Films that contain tellurium and their electron affinity, minimum direct gap and ionisation energy

All entries are calculated values: the electron affinity, minimum direct gap and ionisation energy of 10 films that contain tellurium, computed with WC using SIESTA 5.4.2. The calculations were performed on structures relaxed beforehand with PBE.

| crystal | crystal structure | film | electron affinity (eV) | minimum direct gap (eV) | ionisation energy (eV) |
|---|---|---|---|---|---|
| Ge2SnTe2S(010) | Cm | 6.3 Å | 4.18 | 0.87 | 4.8 |
| MgZnCdTe3(11-20) | P3m1 | 4.5 Å | 3.13 | 2.56 | 5.7 |
| Cd3Hg2Te4Se(100) | I-4m2 | 9.3 Å | 4.11 | 1.06 | 5.2 |
| AgSnTeSe(11-20) | R3m | 8.4 Å | 4.85 | 0.31 | 5.1 |
| HgTe(10-10) | P3_221 | 9.6 Å | 3.74 | 0.88 | 4.6 |
| Zn5Te3Se2(11-20) | R3m | 8.5 Å | 3.51 | 1.90 | 5.4 |
| MgCd2Te2Se(11-20) | P3m1 | 9.1 Å | 3.80 | 1.79 | 5.6 |
| HfReTe2S2(110) | Imm2 | 5.3 Å | 4.58 | 0.51 | 5.0 |
| ZnCdTe2(11-20) | P3m1 | 6.8 Å | 3.47 | 2.07 | 5.5 |
| MgCd4TeS4(100) | I-4m2 | 8.6 Å | 3.94 | 1.26 | 5.2 |

A larger minimum direct gap is, for most entries, accompanied by a smaller electron affinity. This does not apply to every pair. MgCd4TeS4(100) has a larger minimum direct gap than HgTe(10-10) (1.26 eV and 0.88 eV) and nevertheless a larger electron affinity (3.94 eV and 3.74 eV).